Below you'll find the volume per atom and band gap of 7 crystals of space group P-43m that contain sulfur. Everything was calculated in SIESTA 5.4.2 at the WC level.

| crystal | volume per atom (Å³) | band gap (eV) |
|---|---|---|
| Hg4SeS3 | 26.9 | 0.000 |
| Hg4Se3S | 28.8 | 0.000 |
| Hg4Te3S | 31.4 | 0.000 |
| VCu3S4 | 19.0 | 1.053 |
| Zn4Te3S | 26.3 | 1.109 |
| Zn4TeS3 | 21.8 | 1.276 |
| TaCu3S4 | 20.4 | 1.946 |

- Hg4Te3S has the largest volume per atom here, 31.4 Å³. At the other end is VCu3S4, with 19.0 Å³.
- Volume per atom and band gap mostly pull in opposite directions in this table.
- It doesn't hold for Zn4TeS3 compared with VCu3S4. Its volume per atom is larger (21.8 Å³ against 19.0 Å³), yet its band gap, at 1.276 eV, is larger than that of VCu3S4, at 1.053 eV.
- Averaged over the 3 crystals that contain mercury, volume per atom comes to 29.0 Å³. For all the others it's 21.9 Å³.

Measured band gaps are usually larger than those calculated with WC.